## Table of formation energy and volume per atom for crystals that contain silicon

The table lists the formation energy and volume per atom of 10 crystals that contain silicon, calculated with revPBE in Quantum ESPRESSO 7.5.

| crystal | structure | formation energy (eV/atom) | volume per atom (Å³) |
|---|---|---|---|
| Sc6SiSnB | P-6 | -0.4316 | 20.565 |
| Hf6SiSnB | P-6 | -0.4719 | 19.380 |
| SiGeO4 | I-4 | -2.0977 | 16.327 |
| SiO2 | P4_12_12 | -2.6981 | 15.773 |
| NiSi2 | fluorite | -0.3028 | 13.646 |
| Cr6SiSnB | P-6 | 0.0426 | 12.503 |
| WSi3C4 | P-43m | 0.2434 | 11.464 |
| CoSi | P2_13 | -0.5427 | 10.957 |
| CoSi | CsCl type | -0.3339 | 10.930 |
| SiO2 | rutile | -2.4142 | 8.132 |

Sorted by formation energy, the crystals show no systematic order in volume per atom. Of the crystals listed, Sc6SiSnB has the largest volume per atom, 20.565 Å³, and SiO2 (rutile) has the smallest, 8.132 Å³. The 3 crystals that contain boron have a mean volume per atom of 17.483 Å³. For the others the mean is 12.461 Å³.